### Calculated maximum shift of a host atom and density of states near the Fermi level of point defects in crystals that contain lithium

The table below lists the maximum shift of a host atom and density of states near the Fermi level of 13 point defects in crystals that contain lithium, calculated with PBE in VASP.

\begin{tabular}{lrrrr}
\hline
crystal & crystal structure & defect & max. shift of a host atom (Å) & DOS within 0.4 eV of the Fermi level (states/eV per atom) \\
\hline
LiCdAg2 & Heusler & Ag-on-Cd antisite, cell of 32 atoms & 0.0 & 0.31 \\
LiPd2Sb & Heusler & Li-on-Sb antisite, cell of 32 atoms & 0.0 & 0.42 \\
Li2PtOsO6 & R-3 & Li vacancy, cell of 39 atoms & 0.1 & 0.41 \\
LiBC5 & Amm2 & B-on-C antisite (site 1 of 3), cell of 28 atoms & 0.1 & 0.07 \\
LiAl2Rh & I4/mmm & Al-on-Li antisite, +2\% biaxial strain in the (001) plane, cell of 32 atoms & 0.1 & 0.36 \\
Li3Mg2 & C2/m & Li-on-Mg antisite, cell of 35 atoms & 0.1 & 0.46 \\
KLiTi4O8 & F-43m & O vacancy (4-fold site), cell of 27 atoms & 0.3 & 0.45 \\
LiHg & CsCl type & H interstitial, cell of 33 atoms & 0.3 & 0.31 \\
LiHg3 & P6\_3/mmc & Hg vacancy, cell of 23 atoms & 0.3 & 0.32 \\
LiPt & CsCl type & N interstitial, cell of 33 atoms & 0.4 & 0.38 \\
Li2Cd4AgAu & R3m & Li-on-Ag antisite, cell of 32 atoms & 0.4 & 0.32 \\
Li5Sn2 & R-3m & Li vacancy (next to 4 Li and 4 Sn), cell of 27 atoms & 0.4 & 0.20 \\
Li2CuS2 & P-4m2 & S interstitial, cell of 31 atoms & 1.1 & 0.50 \\
\hline
\end{tabular}

The highest density of states near the Fermi level belongs to the S interstitial in Li2CuS2, at 0.50 states/eV per atom. The lowest belongs to the B-on-C antisite in LiBC5, at 0.07 states/eV per atom. For these crystals, knowing the density of states near the Fermi level tells you little about the maximum shift of a host atom.